# Table of volume per atom and density for crystals that contain tin

The table lists the volume per atom and density of 17 crystals that contain tin, which we calculate with PBE+D3(BJ) in GPAW. Unlike the other columns, the mean atomic mass follows directly from the formula.

| crystal | volume per atom (Å³) | density (g/cm³) | mean atomic mass (u) |
|---|---|---|---|
| TiSnTe4 (P3m1) | 28.27 | 6.6 | 112.8 |
| Sn2TeSe2S (P3m1) | 25.63 | 6.0 | 92.5 |
| HfSnSeS3 (P3m1) | 22.88 | 5.7 | 78.7 |
| Pt2SnS6 (P-31m) | 20.13 | 6.4 | 77.9 |
| CdSnTe2 (R3m) | 34.51 | 5.9 | 121.6 |
| W3SnSe3S5 (P3m1) | 19.34 | 7.6 | 89.0 |
| ReSnSe2S2 (P-6m2) | 20.91 | 7.0 | 87.8 |
| Al2Sn (I4/mmm) | 19.80 | 4.8 | 57.6 |
| TiSnTeSeS2 (P3m1) | 23.05 | 5.2 | 72.9 |
| SnI4 (P2/c) | 39.48 | 5.3 | 125.3 |
| Zr2HfSnS8 (P2/m) | 22.05 | 4.6 | 61.3 |
| Mg4SiSnO8 (F-43m) | 10.50 | 4.2 | 26.6 |
| SiSn4Se10 (P-3m1) | 24.54 | 5.8 | 86.2 |
| Sn3Se4S2 (P3m1) | 24.43 | 5.6 | 81.8 |
| K2Sn2O3 (R-3m) | 21.18 | 4.1 | 51.9 |
| ReSn3S8 (P-6m2) | 20.62 | 5.4 | 66.6 |
| MgSnO3 (P4mm) | 13.81 | 4.6 | 38.2 |

Crystals with a larger volume per atom mostly have a higher mean atomic mass as well. The tendency does not hold for TiSnTeSeS2 and W3SnSe3S5. Although TiSnTeSeS2 has the larger volume per atom of the two, 23.05 Å³ against 19.34 Å³, its mean atomic mass of 72.9 u is lower than the 89.0 u of W3SnSe3S5. Mg4SiSnO8 gives the smallest volume per atom we find in this table, 10.50 Å³, while SnI4 gives the largest volume per atom, 39.48 Å³. Among the crystals that contain oxygen, 3 in all, the mean volume per atom is 15.16 Å³. For the rest it is 24.69 Å³.